The following values of volume per atom, formation energy and density of states near the Fermi level were calculated for 8 crystals of space group P6_3/mmc that contain gold with r2SCAN, using the unnamed plane-wave code. The mean atomic mass is not a calculated result but follows from the formula.

| crystal | mean atomic mass (u) | volume per atom (Å³) | formation energy (eV/atom) | DOS within 0.2 eV of the Fermi level (states/eV per atom) |
|---|---|---|---|---|
| Al3Au | 69.48 | 17.56 | 0.0443 | 0.430 |
| LiAuGe | 92.18 | 16.61 | −0.3525 | 0.275 |
| Cu3Au | 96.90 | 13.02 | −0.0358 | 0.314 |
| YGaAu | 118.53 | 20.78 | −0.8999 | 0.413 |
| Ag3Au | 130.15 | 17.39 | −0.0514 | 0.274 |
| RbAuTe2 | 134.41 | 33.51 | −0.3171 | 1.040 |
| LaGaAu | 135.20 | 23.79 | −0.8519 | 0.747 |
| AlAu2 | 140.31 | 16.56 | −0.2440 | 0.219 |

At 33.51 Å³, the volume per atom of RbAuTe2 is the largest in the set. That of Cu3Au, 13.02 Å³, is the smallest. The volume per atom is mostly larger where the density of states near the Fermi level is higher, though not in every case. Cu3Au and Ag3Au run against this tendency: Cu3Au has the higher density of states near the Fermi level (0.314 states/eV per atom against 0.274 states/eV per atom), yet its volume per atom is smaller (13.02 Å³ against 17.39 Å³).